This table lists the maximum zone-centre phonon frequency without LO shift, c-axis product of resistivity and mean free path and c-axis phonon-limited resistivity at 300 K of 8 crystals of two elements, which I calculated with PBEsol in the unnamed code.

```
crystal            max. phonon at Γ, no LO shift (cm⁻¹)  c-axis product of resistivity and mean free path (×10⁻¹⁶ Ω m²)  c-axis phonon-limited resistivity at 300 K (μΩ cm)
InAu5 (R32)                                       144.1                                                             9.9                                                7.68
AgPt (R-3m)                                       189.6                                                            13.7                                                3.69
PtIr3 (P-6m2)                                     202.9                                                             4.2                                               14.71
CuPt (R-3m)                                       244.2                                                            14.5                                                4.78
LiPd (WC type)                                    410.1                                                            32.2                                                9.65
BaSi2 (CdI2 type)                                 417.7                                                            25.6                                               41.22
Zr3C2 (P-3m1)                                     575.4                                                            35.3                                               63.29
OsO2 (rutile)                                     731.2                                                            16.0                                               33.60
```

- Of all the crystals here, Zr3C2 has the highest c-axis phonon-limited resistivity at 300 K (63.29 μΩ cm) and AgPt the lowest c-axis phonon-limited resistivity at 300 K (3.69 μΩ cm).
- Crystals with a higher maximum zone-centre phonon frequency without LO shift mostly have a higher c-axis phonon-limited resistivity at 300 K as well.
- This does not hold for AgPt and InAu5: AgPt has the higher maximum zone-centre phonon frequency without LO shift of the two, 189.6 cm⁻¹ against 144.1 cm⁻¹, and still the lower c-axis phonon-limited resistivity at 300 K, 3.69 μΩ cm against 7.68 μΩ cm.
- For the 3 crystals that contain platinum, the c-axis phonon-limited resistivity at 300 K averages 7.73 μΩ cm, against 31.09 μΩ cm for the remaining ones.
- The maximum zone-centre phonon frequency without LO shift hardly differs between LiPd and BaSi2, at 410.1 cm⁻¹ and 417.7 cm⁻¹, yet the c-axis phonon-limited resistivity at 300 K is 9.65 μΩ cm for LiPd and 41.22 μΩ cm for BaSi2.